Point defects in crystals that contain indium and their computed defect formation energy, maximum gap near the Fermi level, maximum shift of a host atom and outward shift of the neighbours

The table below lists 13 point defects in crystals that contain indium together with their defect formation energy, maximum gap near the Fermi level, maximum shift of a host atom and outward shift of the neighbours, all of which were calculated with PBEsol in VASP 6.6.1.

| crystal | crystal structure | defect | defect formation energy (eV) | max. gap near the Fermi level (eV) | max. shift of a host atom (Å) | mean outward shift of neighbours (Å) |
|---|---|---|---|---|---|---|
| Al2GaInN4 | I-4 | In-on-Ga antisite, cell of 32 atoms | 1.4 | 1.97 | 0.1 | 0.1 |
| Sc2AlInN4 | P2/m | Al-on-Sc antisite (site 2 of 2), cell of 32 atoms | 1.5 | 1.50 | 0.1 | -0.1 |
| InAlSb2 | P-4m2 | Al vacancy, cell of 31 atoms | 2.4 | 0.37 | 0.4 | -0.4 |
| AlGa4In3P8 | Pm | Ga-on-In antisite (site 1 of 3), cell of 32 atoms | -0.4 | 0.99 | 0.1 | -0.1 |
| Al5InN6 | Cm | Al vacancy (site 1 of 5), cell of 35 atoms | 9.3 | 2.03 | 0.3 | 0.3 |
| ScInSi2O7 | C2 | O vacancy (site 4 of 4), cell of 32 atoms | 5.3 | 2.52 | 0.3 | -0.2 |
| ScAlIn2O6 | R3 | Al-on-Sc antisite, cell of 40 atoms | 1.6 | 2.40 | 0.1 | -0.1 |
| In5AgSe8 | P-42m | Ag-on-In antisite (site 1 of 2), cell of 28 atoms | 2.1 | 0.24 | 0.1 | 0.0 |
| GaInO3 | P6_3/mmc | In-on-Ga antisite, cell of 30 atoms | 1.2 | 1.53 | 0.1 | 0.1 |
| GaInP2 | P-4m2 | P-on-In antisite, cell of 32 atoms | 2.2 | 0.35 | 0.1 | -0.1 |
| Ga2InN3 | P6_3mc | N vacancy (next to 1 Ga and 3 In), cell of 35 atoms | 1.5 | 0.69 | 0.2 | -0.1 |
| Sc4In3N7 | R3m | Sc-on-In antisite (site 3 of 3), cell of 42 atoms | -4.2 | 0.79 | 0.1 | 0.0 |
| YSc2InN4 | R3m | Y-on-Sc antisite (site 1 of 2), cell of 32 atoms | 0.5 | 0.64 | 0.1 | 0.1 |

On the whole, the defect formation energy and the maximum shift of a host atom rise together: where the defect formation energy is higher, the maximum shift of a host atom is mostly larger too, with some exceptions. A counterexample is provided by the P-on-In antisite in GaInP2, whose defect formation energy of 2.2 eV is higher than the 1.5 eV of the N vacancy in Ga2InN3, while its maximum shift of a host atom (0.1 Å) is nevertheless smaller than the 0.2 Å of the N vacancy in Ga2InN3. The defect formation energy ranges from -4.2 eV for the Sc-on-In antisite in Sc4In3N7 up to 9.3 eV for the Al vacancy in Al5InN6, so these two crystals mark the lowest and the highest defect formation energy in the table. Throughout, the defects carry no charge, and their energies assume that atoms are exchanged with the pure elements.